In the following table I have gathered the density and volume per atom of 6 crystals that contain germanium, which were obtained from PBEsol calculations carried out in VASP. Unlike the other columns, the mean atomic mass was not calculated but taken from the formula of each crystal.

```
crystal,structure,mean atomic mass (u),density (g/cm³),volume per atom (Å³)
SrHfCu8Ge2,Cmmm,77,8.7,14.598
CdCu2GeSe2S2,C2,67,5.3,20.958
Zn3Ni3Ge2,Pm,65,8.6,12.486
Ti6Ni16Ge7,Fm-3m,60,8.1,12.300
LaTiAlGeO6,F-43m,38,5.8,10.962
TiGeO4,P-42_1m,31,5.2,9.912
```

The density ranges from 5.2 g/cm³ for TiGeO4, which has the lowest density, up to 8.7 g/cm³ for SrHfCu8Ge2, which has the highest density. Crystals with a higher density tend to have a higher mean atomic mass as well, although this is a general tendency and not a strict rule. When Ti6Ni16Ge7 and CdCu2GeSe2S2 are compared, the tendency is reversed: Ti6Ni16Ge7 has the higher density, 8.1 g/cm³ against 5.3 g/cm³, yet its mean atomic mass is lower, 60 u against 67 u. It may seem surprising that CdCu2GeSe2S2 is less dense than Ti6Ni16Ge7 even though its atoms are heavier. The explanation is that each atom of CdCu2GeSe2S2 occupies 20.958 Å³, against 12.300 Å³ for Ti6Ni16Ge7, and since density is mean atomic mass over volume per atom, the extra space more than makes up for the heavier atoms.